**Formation energy, band gap on the k-point mesh and maximum atomic spin moment of crystals of space group Imma**

The table lists the formation energy, band gap on the k-point mesh and maximum atomic spin moment of 10 crystals of space group Imma, calculated with PBE+U in VASP. Gaps under 0.1 eV are given as zero.

```
crystal    formation energy (eV/atom)  gap on the k-point mesh (eV)  max. spin moment of an atom (μB)
KInNiF6                        -2.734                           3.8                              1.84
RbScMnF6                       -3.592                           3.7                              4.67
Na2CdFeF7                      -2.732                           3.5                              4.43
CsGaFeF6                       -2.929                           2.9                              3.78
LiVNiO4                        -2.124                           2.9                              1.77
K2MnFeF7                       -2.964                           2.1                              4.66
Li2EuGaF7                      -3.317                           2.1                              6.74
LiVAlO4                        -2.819                           1.9                              0.98
RbVCuF5                        -2.703                           0.3                              1.99
CsVInF5                        -2.896                           0.2                              1.90
```

Where the maximum atomic spin moment is larger, the formation energy tends to be lower. The trend fails for Na2CdFeF7 against CsVInF5. With the larger maximum atomic spin moment (4.43 μB against 1.90 μB), Na2CdFeF7 has the higher formation energy (-2.732 eV/atom against -2.896 eV/atom).

RbVCuF5 and LiVAlO4 likewise run against the trend, since the maximum atomic spin moment of RbVCuF5 is larger, 1.99 μB compared with 0.98 μB, while its formation energy is higher, -2.703 eV/atom compared with -2.819 eV/atom. The 4 crystals that contain vanadium average -2.635 eV/atom in formation energy, the others -3.045 eV/atom.